## Calculated values for crystals that contain oxygen, net spin moment per atom and degree of spin polarisation near the Fermi level

This memo covers 8 crystals that contain oxygen. Their net spin moment per atom and degree of spin polarisation near the Fermi level come from LDA calculations run in Quantum ESPRESSO and are given in the table that follows. Before these calculations, all structures had been relaxed with PBEsol. The mean atomic mass follows from the formula, so it does not depend on the method used.

```json
[
  {"crystal": "TaFePb2O6", "structure": "P4/mmm", "mean atomic mass (u)": 75, "net moment per atom (μB)": 0.351, "degree of spin polarisation (%)": 50.63},
  {"crystal": "BaCoSO", "structure": "Cmcm", "mean atomic mass (u)": 61, "net moment per atom (μB)": 0.693, "degree of spin polarisation (%)": 44.59},
  {"crystal": "Ba2TaFeO6", "structure": "P4/mmm", "mean atomic mass (u)": 61, "net moment per atom (μB)": 0.386, "degree of spin polarisation (%)": 48.64},
  {"crystal": "Ba2NbFeO6", "structure": "P4/mmm", "mean atomic mass (u)": 52, "net moment per atom (μB)": 0.389, "degree of spin polarisation (%)": 42.59},
  {"crystal": "CdCuSn2O6", "structure": "R3", "mean atomic mass (u)": 51, "net moment per atom (μB)": 0.100, "degree of spin polarisation (%)": 97.66},
  {"crystal": "BaTi3O6", "structure": "P4/mmm", "mean atomic mass (u)": 38, "net moment per atom (μB)": 0.160, "degree of spin polarisation (%)": 69.29},
  {"crystal": "Ca2TiCrO6", "structure": "P4/mmm", "mean atomic mass (u)": 28, "net moment per atom (μB)": 0.198, "degree of spin polarisation (%)": 93.51},
  {"crystal": "Li2FeCoO4", "structure": "P2/m", "mean atomic mass (u)": 24, "net moment per atom (μB)": 0.125, "degree of spin polarisation (%)": 99.70}
]
```

The table shows an inverse tendency between net spin moment per atom and degree of spin polarisation near the Fermi level. A larger net spin moment per atom mostly comes with a lower degree of spin polarisation near the Fermi level. A counterexample: BaCoSO (net spin moment per atom 0.693 μB, degree of spin polarisation near the Fermi level 44.59 %) and Ba2NbFeO6 (net spin moment per atom 0.389 μB, degree of spin polarisation near the Fermi level 42.59 %). The net spin moment per atom of BaCoSO is larger, yet its degree of spin polarisation near the Fermi level is higher. For the 4 crystals that contain barium, the mean degree of spin polarisation near the Fermi level comes to 51.28 %. For all others it comes to 85.38 %. The degree of spin polarisation near the Fermi level spans a range from 42.59 % for Ba2NbFeO6 up to 99.70 % for Li2FeCoO4.